Computed formation energy and elastic constant C44 for crystals that contain nickel

The table below lists the formation energy and elastic constant C44 of 8 crystals that contain nickel, calculated with MACE-MPA-0+D3(BJ) in MACE.

| crystal | formation energy (eV/atom) | C44 (GPa) |
|---|---|---|
| TiNiCl6 (R3) | -1.371 | 3.10 |
| Li2NiH4 (I4/mmm) | -0.326 | 4.25 |
| RbNiCl3 (P6_3/mmc) | -1.378 | 5.45 |
| NiIBr (R3m) | -0.509 | 5.68 |
| K4NiPtH4 (P4/mmm) | -0.191 | 6.87 |
| TiNiSn (half-Heusler) | -0.552 | 53.28 |
| TiNiGe (half-Heusler) | -0.656 | 79.63 |
| TiNiSi (half-Heusler) | -0.745 | 85.72 |

Among these crystals, RbNiCl3 has the lowest formation energy (-1.378 eV/atom) and K4NiPtH4 the highest (-0.191 eV/atom). The elastic constant C44 does not follow the formation energy in any clear way here. A series in which one element moves down its group shows the formation energy increasing at every step: TiNiSi -0.745 eV/atom, TiNiGe -0.656 eV/atom, TiNiSn -0.552 eV/atom.